# Substitution energy, change in volume per atom and density of states near the Fermi level of silver-doped crystals that contain nickel

Using VASP 6.6.1 with PBEsol, we computed the substitution energy, change in volume per atom and density of states near the Fermi level of 7 silver-doped crystals that contain nickel. The table gives the values.

| crystal | crystal structure | defect | substitution energy (eV) | change in volume (%) | DOS within 0.4 eV of the Fermi level (states/eV per atom) |
|---|---|---|---|---|---|
| FeNi6Pt | Fm-3m | Ag-doped, cell of 32 atoms | 1.338 | 0.222 | 1.17 |
| CoNi3Si8 | Pm-3m | Ag-doped, cell of 24 atoms | 3.547 | 4.561 | 0.26 |
| Ti2Ni | antifluorite | Ag-doped, cell of 24 atoms | 1.715 | 2.604 | 1.62 |
| ZrNi2 | cubic Laves | Ag-doped, cell of 24 atoms | 1.308 | 2.344 | 1.03 |
| NiCuSi | half-Heusler | Ag-doped, cell of 24 atoms | 0.744 | 2.044 | 0.48 |
| Al3NiPtRh | Amm2 | Ag-doped, cell of 24 atoms | 1.217 | 2.397 | 0.42 |
| Al5Ni2 | P6_3/mmc | Ag-doped, cell of 28 atoms | 2.397 | 3.256 | 0.34 |

Ag-doped CoNi3Si8 came out with the largest change in volume per atom, 4.561 %, while Ag-doped FeNi6Pt had the smallest change in volume per atom, 0.222 %. There was a general trend in the table for the substitution energy to be higher when the change in volume per atom was larger. An exception to this was found in Ag-doped Al3NiPtRh compared with Ag-doped FeNi6Pt: 2.397 % against 0.222 % for the change in volume per atom, which is larger for Ag-doped Al3NiPtRh, but 1.217 eV against 1.338 eV for the substitution energy, which is lower for Ag-doped Al3NiPtRh.

Each defect was neutral, and atoms were exchanged with the pure elements in computing its energy.